Crystals that contain lanthanum and their calculated formation energy, volume per atom and density of states near the Fermi level

We consider 11 crystals that contain lanthanum. Their formation energy, volume per atom and density of states near the Fermi level were calculated at the PBE level with VASP and are listed in the table.

| crystal | structure | formation energy (eV/atom) | volume per atom (Å³) | DOS within 0.2 eV of the Fermi level (states/eV per atom) |
|---|---|---|---|---|
| La2WMoN6 | Pmm2 | −0.96 | 13.91 | 0.084 |
| LiLaAg | P-6m2 | −0.15 | 24.90 | 0.977 |
| La2VRuO6 | P4/mmm | −2.45 | 12.28 | 0.478 |
| LaCrGe3 | P6_3/mmc | −0.45 | 19.23 | 0.389 |
| LaNi2SiSn | I4mm | −0.64 | 18.73 | 0.773 |
| CaLaAl2O6 | Fm-3m | −2.98 | 10.84 | 0.498 |
| LaAl2Pb2 | P-3m1 | −0.12 | 29.01 | 0.476 |
| La2CuSnO6 | R-3 | −2.29 | 13.32 | 0.299 |
| La3Sn | Cu3Au type | −0.49 | 32.10 | 1.350 |
| La2MgCdAg4 | P4/mmm | −0.28 | 23.94 | 0.969 |
| BaLaRu2O6 | Fm-3m | −1.89 | 12.91 | 0.580 |

- The volume per atom and the formation energy broadly rise together: a larger volume per atom usually goes with a higher formation energy.
- Compared with LiLaAg, La3Sn has a larger volume per atom (32.10 Å³ versus 24.90 Å³) but a formation energy that is lower (−0.49 eV/atom versus −0.15 eV/atom), contrary to the general tendency.
- A mean volume per atom of 12.34 Å³ is found for the 4 crystals that contain oxygen, compared with 23.12 Å³ for the rest.